Crystals that contain caesium: formation energy, Debye temperature and longitudinal speed of sound

Each row is one of 6 crystals that contain caesium. The columns give the formation energy, Debye temperature and longitudinal speed of sound. These were calculated in CP2K with rev-vdW-DF2.

| crystal | structure | formation energy (eV/atom) | elastic Debye temperature (K) | longitudinal speed of sound (km/s) |
|---|---|---|---|---|
| CsRbPdIBr5 | Imm2 | -1.2690 | 128 | 2.29 |
| CsSr4 | R-3m | 0.0615 | 116 | 2.40 |
| CsSrBr2Cl | Pm | -2.3510 | 159 | 3.06 |
| CsSrBrCl2 | P4mm | -2.4279 | 168 | 3.16 |
| CsRbCd2Br6 | Fm-3m | -1.4836 | 178 | 3.21 |
| CsRbNaScF6 | P4/nmm | -3.4313 | 327 | 4.32 |

The formation energy ranges from -3.4313 eV/atom for CsRbNaScF6 to 0.0615 eV/atom for CsSr4. The Debye temperature and the formation energy tend to move in opposite directions. A higher Debye temperature mostly goes with a lower formation energy. CsRbCd2Br6 is an exception. Its Debye temperature is higher than that of CsSrBr2Cl (178 K against 159 K). But its formation energy is higher: -1.4836 eV/atom against -2.3510 eV/atom.